I ran PBEsol+D3 calculations in SIESTA 5.4.2 for 7 crystals of space group Imm2, and the table below gives the minimum optical phonon frequency, maximum zone-centre phonon frequency without LO shift and lattice parameter a that came out of them. The mean atomic mass follows from the formula of each crystal and is not one of the calculated results.

| crystal | min. optical phonon at Γ (cm⁻¹) | max. phonon at Γ, no LO shift (cm⁻¹) | mean atomic mass (u) | a (Å) |
|---|---|---|---|---|
| In3AsP2 | 53.5 | 331 | 80.22 | 4.209 |
| LiNO2 | 148.9 | 1335 | 13.24 | 3.114 |
| GaIn2As3 | 49.2 | 257 | 87.35 | 4.200 |
| GaIn2Sb3 | 37.9 | 212 | 110.77 | 4.508 |
| KNO2 | 99.5 | 1312 | 21.28 | 4.038 |
| Al3AsP2 | 103.1 | 447 | 36.30 | 3.918 |
| NaNO2 | 133.9 | 1321 | 17.25 | 3.492 |

The minimum optical phonon frequency and the lattice parameter a broadly run against each other here, so that a higher minimum optical phonon frequency usually comes with a smaller lattice parameter a. Not every pair fits, though. In3AsP2 has a minimum optical phonon frequency of 53.5 cm⁻¹ and GaIn2As3 one of 49.2 cm⁻¹, so In3AsP2 is the one with the higher minimum optical phonon frequency, and still its lattice parameter a of 4.209 Å is larger than the 4.200 Å of GaIn2As3.